The data set covers 12 point defects in crystals that contain oxygen. For each crystal it gives change in volume per atom, maximum atomic spin moment and gap between filled and empty levels, calculated with HSE06 using the unnamed plane-wave code.

\begin{tabular}{lrrrrr}
\hline
crystal & crystal structure & defect & change in volume (\%) & max. spin moment of an atom (μB) & gap between filled and empty levels (eV) \\
\hline
LiO & P6\_3/mmc & Mg-doped, cell of 32 atoms & 2.880 & 0.137 & 0.281 \\
BeO & P4\_2/mnm & Sb-doped, cell of 64 atoms & 4.548 & 0.155 & 1.995 \\
SiO2 & I-42d & 12.5\% Bi & 5.897 & 0.166 & 1.596 \\
AuO & P2\_1/c & N-doped, cell of 32 atoms & 0.667 & 0.661 & 1.043 \\
La2MgHfO6 & P2\_1/c & N-doped, cell of 40 atoms & 0.462 & 0.708 & 2.353 \\
Ga2O3 & C2/m & Be-doped, cell of 40 atoms & -1.536 & 0.810 & 2.252 \\
InGaZnO4 & R3m & Ag-doped, cell of 28 atoms & -0.202 & 0.813 & 1.750 \\
Ba2SnO4 & I4/mmm & V-doped, cell of 35 atoms & -1.627 & 0.852 & 3.306 \\
In2O3 & R-3c & 25\% Cu & -7.006 & 1.096 & 2.260 \\
Ba2LaRuO6 & P-1 & Se-doped, cell of 40 atoms & 3.752 & 1.876 & 2.043 \\
BiFeO3 & R3c & As-doped, cell of 40 atoms & 3.647 & 4.088 & 2.094 \\
La2O3 & P-3m1 & Eu-doped, cell of 45 atoms & -0.687 & 5.965 & 3.359 \\
\hline
\end{tabular}

The gap between filled and empty levels ranges from 0.281 eV for Mg-doped LiO to 3.359 eV for Eu-doped La2O3. A larger gap between filled and empty levels tends to go with a larger maximum atomic spin moment. N-doped La2MgHfO6 and Se-doped Ba2LaRuO6 run against this tendency. The gap between filled and empty levels of N-doped La2MgHfO6 is larger, at 2.353 eV against 2.043 eV. Yet its maximum atomic spin moment is smaller, at 0.708 μB against 1.876 μB. V-doped Ba2SnO4 and Eu-doped La2O3 share almost the same gap between filled and empty levels: 3.306 eV against 3.359 eV. Their maximum atomic spin moment differs clearly: 0.852 μB against 5.965 μB.